Listed below are 11 films with (11-20) faces with their surface energy and minimum direct gap. These are calculated values, obtained with PBE in CP2K 2026.2.

| crystal | crystal structure | film | surface energy (J/m²) | minimum direct gap (eV) |
|---|---|---|---|---|
| MgZnO2(11-20) | R-3m | 4.6 Å | 1.891 | 0.215 |
| AlGaO3(11-20) | R3c | 4.9 Å | 1.507 | 1.892 |
| ZnSiN2(11-20) | P3m1 | 4.6 Å | 1.238 | 1.193 |
| GaAlP2(11-20) | R3m | 7.8 Å | 0.816 | 1.736 |
| Li2NbBiO6(11-20) | R-3 | 5.3 Å | 0.790 | 1.202 |
| Ca3Se2S(11-20) | P-6m2 | 8.2 Å | 0.722 | 2.318 |
| SrPbF4(11-20) | R-3m | 4.2 Å | 0.344 | 5.352 |
| Cd2SeS(11-20) | P3m1 | 8.6 Å | 0.257 | 1.694 |
| K2BrCl(11-20) | R-3m | 9.2 Å | 0.233 | 3.949 |
| LiGaSe2(11-20) | R3m | 16.2 Å | 0.182 | 0.674 |
| GaInTe2(11-20) | R-3m | 4.3 Å | 0.121 | 0.600 |

There is no evident connection between the minimum direct gap and the surface energy among these crystals. The minimum direct gap ranges from 0.215 eV for MgZnO2(11-20) to 5.352 eV for SrPbF4(11-20).